## Band gaps of crystals that contain sulfur

Listed here are 7 crystals that contain sulfur together with their band gaps. The values come from revPBE+D3(BJ) calculations run in CP2K 2026.2. Before these calculations, all structures were relaxed with r2SCAN. Unlike the other columns, the mean atomic mass is taken from the formula, not calculated.

| crystal | structure | band gap (eV) | mean atomic mass (u) |
|---|---|---|---|
| KAu3S2 | C2/m | 1.27 | 115.69 |
| CdS | zinc blende | 1.20 | 72.23 |
| CdS | R3m | 1.23 | 72.23 |
| CdS | P6_3mc | 1.23 | 72.23 |
| CdS | wurtzite | 1.27 | 72.23 |
| CdS | NiAs type | 0.67 | 72.23 |
| AlInS3 | Cm | 1.49 | 47.60 |

The mean atomic mass does not follow the band gap in any clear way across this set. The band gap is largest for AlInS3 and smallest for CdS (NiAs type), with values of 1.49 eV and 0.67 eV.